The table below lists the maximum gap near the Fermi level, outward shift of the neighbours, maximum shift of a host atom and defect formation energy of 12 point defects in crystals that contain arsenic. All values were calculated with PBEsol in the unnamed code.

| crystal | crystal structure | defect | max. gap near the Fermi level (eV) | mean outward shift of neighbours (Å) | max. shift of a host atom (Å) | defect formation energy (eV) |
|---|---|---|---|---|---|---|
| Ga3AlAs4 | Cm | As vacancy (site 4 of 4), +1% biaxial strain in the (001) plane, cell of 31 atoms | 0.5 | -0.2 | 0.57 | 3.426 |
| Al2InAs2P | P3m1 | P-on-As antisite (next to 4 Al), cell of 54 atoms | 1.4 | -0.1 | 0.07 | -0.200 |
| Al4AsP3 | Amm2 | P vacancy (site 2 of 2), cell of 31 atoms | 0.7 | -0.1 | 0.41 | 4.069 |
| LuAsO4 | I4_1/amd | As vacancy, cell of 47 atoms | 1.6 | -0.4 | 1.82 | 8.738 |
| AlGa4As4P | Cm | Ga vacancy (site 4 of 4), cell of 29 atoms | 0.9 | -0.2 | 0.33 | 3.793 |
| Al3Ga2InAs2P4 | P1 | Ga-on-Al antisite (site 2 of 3), cell of 36 atoms | 1.3 | 0.0 | 0.01 | 0.312 |
| AlAs | wurtzite | Al-on-As antisite, cell of 72 atoms | 0.9 | 0.1 | 0.13 | 2.763 |
| In7As6P | R3 | As vacancy (site 2 of 2), cell of 27 atoms | 0.4 | -0.2 | 0.71 | 2.493 |
| RuAs2 | Pnnm | As vacancy, cell of 23 atoms | 0.3 | 0.2 | 0.29 | 2.913 |
| Ga3As2P | Imm2 | P-on-Ga antisite (next to 3 As and 1 P), cell of 30 atoms | 0.4 | 0.0 | 0.08 | 2.504 |
| GaAl3As4 | Amm2 | Al-on-Ga antisite, cell of 64 atoms | 1.1 | 0.0 | 0.00 | -0.264 |
| AlGa5As3P3 | Cm | Al-on-P antisite (site 3 of 3), cell of 36 atoms | 0.8 | 0.1 | 0.13 | 2.827 |

Looking at the maximum shift of a host atom column, the As vacancy in LuAsO4 comes out on top with 1.82 Å and the Al-on-Ga antisite in GaAl3As4 at the bottom with 0.00 Å. As a general tendency, the defect formation energy and the maximum shift of a host atom rise together: crystals whose defect formation energy is higher usually have a larger maximum shift of a host atom. This does not hold for the As vacancy in RuAs2 and the As vacancy in In7As6P. Although the As vacancy in RuAs2 has the higher defect formation energy of the two (2.913 eV against 2.493 eV), its maximum shift of a host atom is smaller, at 0.29 Å against 0.71 Å. Among the crystals, 8 contain aluminium. Their mean maximum shift of a host atom is 0.21 Å, compared with 0.72 Å for the remaining ones.

The defect energies are given for neutral defects, with atoms exchanged with the pure elements.